### Elastic constant C11 and volume per atom of crystals that contain barium

Below you will find 6 crystals that contain barium with their elastic constant C11 and volume per atom, all of them computed with PBE+SOC in SIESTA 5.4.2.

```
crystal,C11 (GPa),volume per atom (Å³)
BaTiO3 (cubic perovskite),288,13.1
BaSnO3 (cubic perovskite),250,15.0
BaZrO3 (cubic perovskite),295,15.2
BaO (rock salt),126,21.8
BaS (rock salt),94,33.5
BaSe (rock salt),85,37.1
```

The lowest elastic constant C11 belongs to BaSe, at 85 GPa. The highest belongs to BaZrO3, at 295 GPa. As a rule, a higher elastic constant C11 goes with a smaller volume per atom in this table, with some exceptions.

This does not hold for BaZrO3 and BaTiO3. Although BaZrO3 has a higher elastic constant C11, 295 GPa against 288 GPa, its volume per atom of 15.2 Å³ is larger than the 13.1 Å³ of BaTiO3. In the series BaO 126 GPa, BaS 94 GPa, BaSe 85 GPa, only one element changes, moving down a group of the periodic table, and the elastic constant C11 falls at every step. If you separate the 3 crystals that have the rock-salt structure from the others, the mean elastic constant C11 comes to 102 GPa for them and 278 GPa for the rest.